# Calculated mean nearest-neighbour distance and density across crystals of four elements

The values of mean nearest-neighbour distance and density in the table come from PET-OMAD-S calculations in UPET on 18 crystals of four elements. Unlike the other columns, the mean atomic mass depends only on the formula.

```
crystal      structure  mean atomic mass (u)  mean nearest-neighbour distance (Å)  density (g/cm³)
Si2GeSnO8         Immm                  31.3                               1.8253              5.6
TiCd2SnO6           R3                  48.7                               2.0221              6.5
Mg2GaIn3O8        R-3m                  42.2                               2.0458              5.7
Sc3AlInN5         I4mm                  34.7                               2.1282              5.2
TiTaNb2C2         P3m1                  73.1                               2.1576              9.0
YScAlN3           P2/c                  33.8                               2.1695              5.0
TiNbAlC          P-3m1                  44.9                               2.3141              5.3
Mg2ScCuS4         Pmm2                  35.7                               2.3596              2.8
Ga2CuAgSe4       I-42m                  78.3                               2.4180              5.7
AlIn3AsP3         Amm2                  67.4                               2.4507              4.5
CuAuIBr           Pmm2                 116.8                               2.5441              7.1
Al3GaSb3As          Cm                  73.9                               2.5654              4.5
Ni4CuAgSn2      P4/mmm                  80.5                               2.5708              9.9
W2MoSi5Ge           Cm                  75.2                               2.5939              9.2
GaIn2Sb2P         P3m1                  95.6                               2.6067              5.4
HfTi3Si2Ge2       Pmm2                  65.4                               2.6228              6.9
SrCaW2Se6       P4/mmm                  96.9                               2.6475              6.7
Sn2Pb2SeS3        Fmm2                 103.4                               2.8421              6.7
```

Where the mean nearest-neighbour distance is larger, the mean atomic mass is usually higher too. An exception is HfTi3Si2Ge2, whose mean nearest-neighbour distance of 2.6228 Å is larger than that of Ga2CuAgSe4 (2.4180 Å), while its mean atomic mass, 65.4 u, is lower than that of Ga2CuAgSe4, 78.3 u. The comparison of YScAlN3 with TiCd2SnO6 gives a further exception. With 2.1695 Å against 2.0221 Å, YScAlN3 has the larger mean nearest-neighbour distance, while its mean atomic mass of 33.8 u is lower than the 48.7 u of TiCd2SnO6. At 2.8421 Å, the mean nearest-neighbour distance of Sn2Pb2SeS3 exceeds that of every other crystal here, and at 1.8253 Å, the mean nearest-neighbour distance of Si2GeSnO8 falls below all the rest.